Results for crystals of space group Pn-3m that contain tin: lattice parameters a

For 6 crystals of space group Pn-3m that contain tin, lattice parameters a were calculated with MACE-MPA-0 using MACE. The results are given below. Unlike the other quantities, the mean atomic mass requires no calculation of the crystal. It is fixed by the formula.

\begin{tabular}{lrr}
\hline
crystal & mean atomic mass (u) & a (Å) \\
\hline
Sn3Sb2 & 119.9 & 7.183 \\
Ni3Cu2PdSn2 & 80.9 & 6.075 \\
Sn3Bi2 & 154.8 & 7.342 \\
Sn3As2 & 101.2 & 6.755 \\
Sn3P2 & 83.6 & 6.566 \\
V2CoNi3Sn2 & 71.8 & 6.039 \\
\hline
\end{tabular}

Sorted by mean atomic mass, the crystals appear in exactly the same order as sorted by lattice parameter a. The lattice parameter a rises step by step along Sn3P2 6.566 Å, Sn3As2 6.755 Å, Sn3Sb2 7.183 Å, Sn3Bi2 7.342 Å, where only one element changes, each time to the element below it in the same group.